Outward shift of the neighbours and maximum shift of a host atom of point defects in crystals that contain silicon

To get a feel for how such data can be read, we start from a table of 14 point defects in crystals that contain silicon. Their outward shift of the neighbours and maximum shift of a host atom were calculated with GFN1-xTB in tblite.

```
crystal	crystal structure	defect	mean outward shift of neighbours (Å)	max. shift of a host atom (Å)
Si3Ge2SnC2	P3m1	Ge-on-Sn antisite, cell of 32 atoms	-0.2	0.19
Si3Ge5	Cm	Si vacancy (site 1 of 6), cell of 31 atoms	-0.1	0.14
Si4Sn	Cm	Si vacancy (site 7 of 8), cell of 29 atoms	-0.5	1.77
Si2Ge7Sn	R3m	Ge-on-Si antisite (next to 3 Ge and 1 Sn), cell of 40 atoms	0.0	0.05
Si5Sn	I-4m2	Si-on-Sn antisite, cell of 30 atoms	-0.2	0.20
Si2Ge3Sn	Imm2	Ge vacancy (next to 2 Ge and 2 Sn), cell of 29 atoms	-0.3	0.57
SiGe	Imm2	Si-on-Ge antisite (site 4 of 5), cell of 50 atoms	-0.1	0.05
Si2Ge4SnPb	I-4	Pb vacancy, cell of 31 atoms	-0.3	0.28
Si3Sn2	R3m	Si vacancy (site 1 of 6), cell of 29 atoms	-0.4	1.65
Si6Ge5C	P3m1	Ge vacancy (site 4 of 5), cell of 35 atoms	-0.7	2.81
SiGe2	F222	Si-on-Ge antisite (next to 2 Ge and 2 Si), −1% biaxial strain in the (110) plane, cell of 30 atoms	0.0	0.04
Si3Sn	R3	Si-on-Sn antisite (site 3 of 3), cell of 24 atoms	-0.2	0.24
SiGe4Sn	P3m1	Ge-on-Si antisite, cell of 24 atoms	0.0	0.03
SiGeSn2	P-4m2	Si-on-Ge antisite, +0.5% biaxial strain in the (001) plane, cell of 32 atoms	0.0	0.03
```

The maximum shift of a host atom and the outward shift of the neighbours generally move in opposite directions here: where the maximum shift of a host atom is larger, the outward shift of the neighbours is usually smaller.